Point defects in crystals that contain arsenic: calculated distance to the site's neighbours and change in volume per atom

For 20 point defects in crystals that contain arsenic I computed distance to the site's neighbours and change in volume per atom at the MACE-MPA-0 level in MACE. The table gives the values.

| crystal | crystal structure | defect | mean distance to neighbours (Å) | change in volume (%) |
|---|---|---|---|---|
| Re4As6S3 | R3m | Nb-doped, cell of 26 atoms | 2.674 | 1.27 |
| Ga3In3SbAs5 | Cm | Si-doped, cell of 36 atoms | 2.479 | -0.38 |
| Al2Ga3As5 | Imm2 | Si-doped, cell of 30 atoms | 2.418 | -1.21 |
| In3As2P | I-4m2 | 16.7% Pb, −1.5% biaxial strain in the (001) plane | 2.770 | 2.69 |
| KNaMg2As2 | Pmm2 | 25% Ge, −1.5% biaxial strain in the (100) plane | 2.754 | 1.35 |
| Ga5Sb2As3 | R3m | Sn-doped, cell of 30 atoms | 2.642 | 1.85 |
| Be2SiGeAs4 | I-4 | Ga-doped, cell of 40 atoms | 2.460 | 0.95 |
| Nb4AsP3 | C2 | 8.33% O | 2.522 | -0.16 |
| Al3SbAsP | P3m1 | 8.33% Si | 2.498 | -0.85 |
| OsAs2 | Pnnm | Ir-doped, +0.5% biaxial strain in the (010) plane, cell of 24 atoms | 2.498 | 0.09 |
| Ba3BAsO3 | P6_3/mmc | 5.56% F | 1.476 | 0.13 |
| Ga5SbAs4 | Cm | Te-doped, cell of 30 atoms | 2.730 | 1.74 |
| CdGeAs2 | I-42d | In-doped, cell of 40 atoms | 2.690 | 0.26 |
| ThSc3As4 | Pm-3m | 6.25% Sn | 2.955 | 1.05 |
| AlIn5As6 | Cm | Ge-doped, cell of 24 atoms | 2.601 | 0.28 |
| AlAs | zinc blende | 6.25% Bi | 2.710 | 1.76 |
| Al3GaSbAs2P | Pm | Mg-doped, cell of 32 atoms | 2.627 | 1.05 |
| Al4SbAs3 | R3m | Te-doped, cell of 32 atoms | 2.704 | 1.19 |
| Ga2In2SbAs3 | Pm | Zn-doped, cell of 32 atoms | 2.551 | -1.58 |
| Al2In2SbAs3 | R3m | Sn-doped, cell of 32 atoms | 2.716 | -0.12 |

Sorting by change in volume per atom shows a tendency: the crystals with a larger change in volume per atom mostly have a larger distance to the site's neighbours. An exception is Ba3BAsO3 with 5.56% F: its change in volume per atom (0.13 %) is larger than that of Zn-doped Ga2In2SbAs3 (-1.58 %), yet its distance to the site's neighbours (1.476 Å) is smaller than that of Zn-doped Ga2In2SbAs3 (2.551 Å). The largest change in volume per atom in the table belongs to In3As2P with 16.7% Pb (2.69 %), the smallest to Zn-doped Ga2In2SbAs3 (-1.58 %).